# Calculated transverse speed of sound and mean nearest-neighbour distance of crystals of four elements

Using MACE at the MACE-MPA-0 level, we have calculated the transverse speed of sound and mean nearest-neighbour distance of 8 crystals of four elements. The results are collected in the table below.

```
crystal    structure  transverse speed of sound (km/s)  mean nearest-neighbour distance (Å)
MgCdS2O8        Amm2                             2.839                               1.5906
LuScAl2O6       P3m1                             3.022                               1.9129
K2NbBiO6       Fm-3m                             3.929                               2.2132
ZnSnBi2O6         R3                             1.397                               2.1072
Al7Ni3WMo       P312                             2.952                               2.6129
Zr4TeS3O4         R3                             2.696                               2.2810
TiTaCo5Ru       Pmm2                             2.956                               2.5621
KNaSb2O6          R3                             2.606                               2.1089
```

The data provide no clear evidence of a correlation between the transverse speed of sound and the mean nearest-neighbour distance. The mean nearest-neighbour distance is largest for Al7Ni3WMo, at 2.6129 Å, and smallest for MgCdS2O8, at 1.5906 Å. Calculations of this kind do not establish whether all of these crystals can be synthesised, and some exist only on paper.